In this experiment 10 crystals of space group Pm that contain sulfur were calculated with LDA in Quantum ESPRESSO 7.5, and their band gaps are set out below. The structures used here come from an earlier relaxation carried out with PBEsol. Only the mean atomic mass is not a computed value. It is given by the formula of each crystal.

<table>
<tr><th>crystal</th><th>mean atomic mass (u)</th><th>band gap (eV)</th></tr>
<tr><td>Rb2S3N2O3</td><td>34</td><td>1.1</td></tr>
<tr><td>Mg2ZnCdS4</td><td>44</td><td>1.9</td></tr>
<tr><td>Mg4Se3S</td><td>46</td><td>2.5</td></tr>
<tr><td>K2TaNbS6</td><td>54</td><td>0.2</td></tr>
<tr><td>Zn4Se3S</td><td>66</td><td>1.2</td></tr>
<tr><td>Cd4Se3S</td><td>90</td><td>0.4</td></tr>
<tr><td>Sn4TeSeS2</td><td>93</td><td>0.3</td></tr>
<tr><td>Sn2Pb2TeSeS2</td><td>115</td><td>0.0</td></tr>
<tr><td>Hg4Se3S</td><td>134</td><td>0.0</td></tr>
<tr><td>Pb4TeSeS2</td><td>137</td><td>0.4</td></tr>
</table>

- Down the group the band gap falls at each step: Zn4Se3S 1.2 eV, Cd4Se3S 0.4 eV, Hg4Se3S 0.0 eV.
- The band gap and the mean atomic mass broadly run against each other: crystals whose band gap is larger mostly have a lower mean atomic mass.
- A departure from this is found for Pb4TeSeS2 and K2TaNbS6. Although the band gap of Pb4TeSeS2 is larger (0.4 eV versus 0.2 eV), its mean atomic mass is higher (137 u versus 54 u).
- Averaged over the 3 crystals that contain tellurium, the band gap is 0.2 eV, against 1.0 eV for the others.